### Carbon-doped crystals: change in volume per atom and maximum gap near the Fermi level

Listed below are 8 carbon-doped crystals with their change in volume per atom and maximum gap near the Fermi level, as computed with r2SCAN+D3(BJ)-ATM in the unnamed plane-wave code.

```
crystal,crystal structure,defect,change in volume (%),max. gap near the Fermi level (eV)
ZnS,P6_3mc,"C-doped, cell of 48 atoms",-1.412,1.14
AlN,zinc blende,"C-doped, cell of 54 atoms",0.711,2.99
In6As5P,P3m1,"C-doped, cell of 48 atoms",-2.261,0.24
ZnTe,zinc blende,"C-doped, cell of 32 atoms",-1.596,1.57
Al2Ga2As3P,P-4m2,"C-doped, cell of 32 atoms",-3.416,1.40
Sb2AsS2,C2/m,"C-doped, cell of 30 atoms",-1.809,0.29
YAl3In2N6,P3m1,"C-doped, cell of 48 atoms",0.534,1.32
Sc3GaN4,R-3m,"C-doped, cell of 32 atoms",0.824,0.71
```

Among the crystals listed, the maximum gap near the Fermi level gives no clear indication of the change in volume per atom. The mean change in volume per atom is 0.690 % for the 3 crystals that contain nitrogen and −2.099 % for the rest. The change in volume per atom ranges from −3.416 % for C-doped Al2Ga2As3P to 0.824 % for C-doped Sc3GaN4.